# Crystals that contain niobium: mean nearest-neighbour distance and formation energy

For 16 crystals that contain niobium, the mean nearest-neighbour distance and formation energy were calculated with PBEsol, using Quantum ESPRESSO 7.5. The results are gathered in the table below. The column with the mean atomic mass is not calculated. Its values follow from the formula of each crystal.

| crystal | structure | mean nearest-neighbour distance (Å) | mean atomic mass (u) | formation energy (eV/atom) |
|---|---|---|---|---|
| NbInSi2O8 | I-4m2 | 1.708 | 33 | -2.5189 |
| ZrNbSi2O8 | I-4m2 | 1.713 | 31 | -2.9182 |
| NbIr2WO8 | Pm | 1.961 | 66 | -1.5752 |
| Hf2TiNbO8 | I-42m | 1.975 | 52 | -3.2035 |
| NbN | rock salt | 2.189 | 53 | -1.2026 |
| TaNbCN | Cm | 2.189 | 75 | -0.9661 |
| Nb5C6 | P6_3/mcm | 2.193 | 49 | -0.1337 |
| Hf2NbN3 | I4/mmm | 2.193 | 82 | -1.7209 |
| Mg2NbBiN4 | I-4m2 | 2.200 | 51 | -0.4686 |
| Ta2Nb2WB5 | R-3m | 2.264 | 79 | -0.5726 |
| NbCu3Se4 | P-43m | 2.425 | 75 | -0.4881 |
| NbSe2 | I4_1/a | 2.483 | 84 | -0.6590 |
| NbAl2Pt | I-4m2 | 2.692 | 85 | -0.5340 |
| TaNbTe4Se4 | P2 | 2.700 | 110 | -0.4304 |
| ZrNb3 | Cmmm | 2.795 | 92 | 0.0588 |
| TiNbAl2 | Amm2 | 2.795 | 49 | -0.3613 |

There is a tendency in the table for the formation energy to be higher where the mean nearest-neighbour distance is larger. The tendency is not without exceptions. Compare NbAl2Pt with Nb5C6: the mean nearest-neighbour distance of NbAl2Pt, 2.692 Å, is larger than the 2.193 Å of Nb5C6, and yet the formation energy of NbAl2Pt, -0.5340 eV/atom, is lower than that of Nb5C6, -0.1337 eV/atom. Of all the crystals listed, ZrNb3 has the highest formation energy, at 0.0588 eV/atom. The lowest formation energy belongs to Hf2TiNbO8, at -3.2035 eV/atom. The 4 crystals that contain oxygen have a mean formation energy of -2.5539 eV/atom, while the others average -0.6232 eV/atom.